None of the values below were measured. The Poisson's ratio and Debye temperature of these 12 crystals of space group Amm2 were calculated with PET-OMat-S in UPET 0.3.1.

| crystal | Poisson's ratio | elastic Debye temperature (K) |
|---|---|---|
| CoPd3Ge2 | 0.3718 | 265 |
| Cd3NiS4 | 0.3621 | 220 |
| Ni3Pd2RuSi3 | 0.3391 | 417 |
| Si5GeSnC | 0.3367 | 343 |
| Al5CoNiPt2Ru | 0.3356 | 374 |
| Mg7ZnTe2Se6 | 0.3317 | 233 |
| Sc2Zr4GaTe2 | 0.2816 | 324 |
| KHf2BiO6 | 0.2796 | 402 |
| Ta6ZnBeGa2 | 0.2728 | 344 |
| GdScSi2 | 0.2409 | 390 |
| Ga4SbAsP2 | 0.2346 | 328 |
| GdYGe2 | 0.2187 | 299 |

CoPd3Ge2 tops the list for Poisson's ratio with 0.3718, while GdYGe2 comes last with 0.2187. Whatever connection there may be between Debye temperature and Poisson's ratio, it does not show up in these numbers. On average, the Poisson's ratio comes to 0.3456 for the 3 crystals that contain nickel, and to 0.2854 for the rest.